### Values of mean nearest-neighbour distance, surface energy and density of states near the Fermi level in films with (100) faces

Below are calculated mean nearest-neighbour distance, surface energy and density of states near the Fermi level for 14 films with (100) faces. The values come from LDA calculations run in the unnamed code.

| crystal | crystal structure | film | mean nearest-neighbour distance (Å) | surface energy (J/m²) | DOS within 0.2 eV of the Fermi level (states/eV per atom) |
|---|---|---|---|---|---|
| Al3GaIn2As6(100) | C2/m | 6.8 Å | 2.5375 | 0.66 | 0.28 |
| Ni2SiGe(100) | P2_1 | 13.6 Å | 2.3135 | 0.79 | 0.38 |
| HfAl3(100) | I4/mmm | 9.8 Å | 2.7791 | 1.93 | 0.38 |
| Hf4CN2(100) | I4/mmm | 8.9 Å | 2.1826 | 1.96 | 0.41 |
| Cu3Pt(100) | P2/m | 12.6 Å | 2.4531 | 2.35 | 0.44 |
| ThPd2Si2(100) | I4/mmm | 4.2 Å | 2.5059 | 1.86 | 0.61 |
| CoGe(100) | C2/m | 16.9 Å | 2.3262 | 2.17 | 0.65 |
| La3Sn7(100) | Cmmm | 6.8 Å | 3.1515 | 0.99 | 0.67 |
| TaRe(100) | Cmmm | 6.3 Å | 2.5624 | 3.84 | 0.85 |
| TiGe2(100) | Fddd | 6.2 Å | 2.5181 | 1.95 | 0.88 |
| Nb2MoN3(100) | Cmcm | 4.4 Å | 2.0160 | 3.02 | 0.95 |
| Ir5Ru(100) | C2/m | 4.4 Å | 2.5914 | 2.90 | 1.35 |
| TiAg(100) | P4/nmm | 4.3 Å | 2.6458 | 2.02 | 1.35 |
| TiW(100) | Cmmm | 9.4 Å | 2.6197 | 3.05 | 1.36 |

- A higher density of states near the Fermi level mostly goes with a higher surface energy.
- La3Sn7(100) and Hf4CN2(100) do not follow this: La3Sn7(100) has the higher density of states near the Fermi level (0.67 states/eV per atom against 0.41 states/eV per atom), but its surface energy is lower (0.99 J/m² against 1.96 J/m²).
- TaRe(100) marks the upper end of the surface energy range with 3.84 J/m², and Al3GaIn2As6(100) the lower end with 0.66 J/m².